# Volume per atom, density, bulk modulus and Young's modulus for a set of crystals of space group I-42m

Using the unnamed code with PBEsol, we obtained the volume per atom, density, bulk modulus and Young's modulus of 9 crystals of space group I-42m, listed below.

```
crystal,volume per atom (Å³),density (g/cm³),bulk modulus (GPa),Young's modulus (GPa)
Li4CuAg3S4,16.452,4.6,64.8,56.45
CdAg2SiS4,21.549,4.7,69.0,50.48
MgAg2SnS4,23.246,4.3,60.7,41.58
Mg2AlCuSe4,23.615,4.0,58.1,52.86
MgAg2SiSe4,24.570,4.9,56.6,40.70
Ga4GeSb2Se,26.102,5.4,53.2,76.97
AlCu2AgTe4,26.892,6.0,58.0,25.53
Zn2AlCuTe4,27.360,5.6,53.9,64.78
Zn2AlAgTe4,28.890,5.6,50.2,54.74
```

As a general tendency, the density is higher in crystals whose volume per atom is larger. The trend does not hold for Mg2AlCuSe4 and Li4CuAg3S4. Although Mg2AlCuSe4 has the larger volume per atom (23.615 Å³ versus 16.452 Å³), its density of 4.0 g/cm³ is lower than the 4.6 g/cm³ of Li4CuAg3S4.

We obtain the density as mean atomic mass over volume per atom, in u/Å³, and convert to g/cm³ with a factor of 1.6605. The mean density comes to 5.7 g/cm³ across the 3 crystals that contain tellurium, and to 4.7 g/cm³ across the others. The density is highest for AlCu2AgTe4 (6.0 g/cm³) and lowest for Mg2AlCuSe4 (4.0 g/cm³).